The table below lists the defect formation energy, maximum shift of a host atom and maximum gap near the Fermi level of 14 lithium interstitials, calculated with PBEsol in GPAW 26.7.0.

```
crystal  crystal structure                                                                      defect  defect formation energy (eV)  max. shift of a host atom (Å)  max. gap near the Fermi level (eV)
CsBr             CsCl type                                           Li interstitial, cell of 33 atoms                           2.2                            0.5                                 4.1
SiGe2                 Imma                                           Li interstitial, cell of 31 atoms                           0.2                            0.1                                 0.3
ZnS               wurtzite                                           Li interstitial, cell of 37 atoms                           1.1                            0.1                                 2.1
NaCl             rock salt                                           Li interstitial, cell of 33 atoms                           1.8                            0.4                                 5.0
SiGe                    Pm                                           Li interstitial, cell of 33 atoms                           0.1                            0.1                                 0.2
LiH                   R-3m  Li interstitial, −2.4% biaxial strain in the (111) plane, cell of 55 atoms                           3.7                            0.4                                 2.8
Ga2TeS2             I4_1md                                           Li interstitial, cell of 31 atoms                          -0.3                            0.1                                 1.8
Sn2SeS3               Imm2                                           Li interstitial, cell of 25 atoms                          -1.8                            0.1                                 0.3
Na2Te         antifluorite                                           Li interstitial, cell of 25 atoms                           0.7                            2.9                                 1.8
SiSn           zinc blende                                           Li interstitial, cell of 33 atoms                           0.0                            0.0                                 0.5
Si3Ge7                 R3m                                           Li interstitial, cell of 31 atoms                           0.2                            0.1                                 0.4
ZnSe           zinc blende                                           Li interstitial, cell of 33 atoms                           0.6                            0.1                                 1.2
Si5Ge                 C2/m                                           Li interstitial, cell of 25 atoms                           0.1                            0.1                                 0.5
K2GeAs2               Ibam                                           Li interstitial, cell of 31 atoms                           0.0                            0.5                                 0.7
```

Taken as a whole, the table shows a tendency for the maximum gap near the Fermi level to be larger in crystals whose defect formation energy is higher. Not every pair follows the pattern. For the Li interstitial in SiGe2 and the Li interstitial in Ga2TeS2, the defect formation energies are 0.2 eV and -0.3 eV, so the Li interstitial in SiGe2 has the higher defect formation energy, yet the maximum gaps near the Fermi level are 0.3 eV and 1.8 eV, and the maximum gap near the Fermi level of the Li interstitial in SiGe2 is the smaller one.

Averaged over the 5 crystals that contain silicon, the maximum gap near the Fermi level is 0.4 eV, compared with 2.2 eV for the rest. The maximum gap near the Fermi level is largest for the Li interstitial in NaCl and smallest for the Li interstitial in SiGe, with values of 5.0 eV and 0.2 eV. The energies listed are for neutral defects, where atoms are exchanged with the pure elements.